## Computed density of states near the Fermi level and work function of films with (110) faces

Each row is one of 19 films with (110) faces. The columns hold density of states near the Fermi level and work function. The values come from r2SCAN calculations run in VASP 6.6.1. The structures used here come from an earlier relaxation with PBEsol.

| crystal | crystal structure | film | DOS within 0.2 eV of the Fermi level (states/eV per atom) | work function (eV) |
|---|---|---|---|---|
| ScAg(110) | – | 7 Å, Sc at the surface | 1.042 | 3.6 |
| YCu(110) | CsCl type | 4.8 Å | 0.985 | 3.2 |
| Ni2PtMo3(110) | – | 11 Å, Pt at the surface | 0.975 | 4.8 |
| La2Ni3(110) | Cmce | 4.4 Å | 0.929 | 2.6 |
| Ti2Al3Co(110) | P4mm | 8.2 Å | 0.832 | 4.2 |
| W3Mo4(110) | C2/m | 8.6 Å | 0.797 | 4.4 |
| LaMg3(110) | Fm-3m | 10.5 Å | 0.647 | 3.6 |
| NbAs2(110) | I4/mmm | 4.8 Å | 0.632 | 4.6 |
| CuPtO2(110) | Pmna | 9.9 Å | 0.578 | 5.1 |
| MnRh2Ge(110) | Heusler | 6.4 Å | 0.565 | 4.6 |
| FeRh(110) | CsCl type | 8.4 Å | 0.556 | 4.8 |
| TiTaSi2Ge2(110) | F222 | 8.4 Å | 0.551 | 4.2 |
| K5In2Hg8(110) | – | 11 Å, In at the surface | 0.543 | 3.1 |
| ScAl(110) | CsCl type | 16.6 Å | 0.492 | 3.8 |
| ZrTiSi4(110) | F222 | 6.4 Å | 0.476 | 4.0 |
| Ti4Co5Si6(110) | – | 9 Å, Ti at the surface | 0.434 | 4.6 |
| In2Te(110) | C2/m | 12.4 Å | 0.312 | 4.2 |
| Li2InAg(110) | F-43m | 9.2 Å | 0.274 | 3.9 |
| ZrTaC2(110) | P4/mmm | 6.8 Å | 0.264 | 3.2 |

The work function ranges from 2.6 eV for La2Ni3(110) to 5.1 eV for CuPtO2(110). The density of states near the Fermi level does not follow the work function in any clear way here.